### Table of minimum direct gaps for crystals that contain hydrogen

I ran HSE06 calculations in VASP 6.6.1 for 8 crystals that contain hydrogen, and the table collects their minimum direct gaps. The crystal structures were relaxed with PBEsol before these calculations. Mean atomic masses are not from the calculations but from the formulas.

| crystal | structure | minimum direct gap (eV) | mean atomic mass (u) |
|---|---|---|---|
| BaHF | half-Heusler | 5.03 | 52.45 |
| KHF2 | I4/mcm | 9.40 | 19.53 |
| ZnHF | half-Heusler | 3.50 | 28.46 |
| NaHS | P2_1/m | 4.46 | 18.69 |
| CaHF | half-Heusler | 6.67 | 20.03 |
| Na2PtH4 | I4/mmm | 3.22 | 35.01 |
| KMgH3 | cubic perovskite | 5.95 | 13.29 |
| SrHF | half-Heusler | 6.04 | 35.88 |

Knowing the minimum direct gap of a crystal here tells you little about its mean atomic mass. Minimum direct gap ranges from 3.22 eV for Na2PtH4 up to 9.40 eV for KHF2.

In the series CaHF 6.67 eV, SrHF 6.04 eV, BaHF 5.03 eV, only one element changes, moving down its group, and the minimum direct gap goes down every time. KMgH3 and SrHF have nearly the same minimum direct gap (5.95 eV and 6.04 eV), but clearly different mean atomic masses (13.29 u and 35.88 u).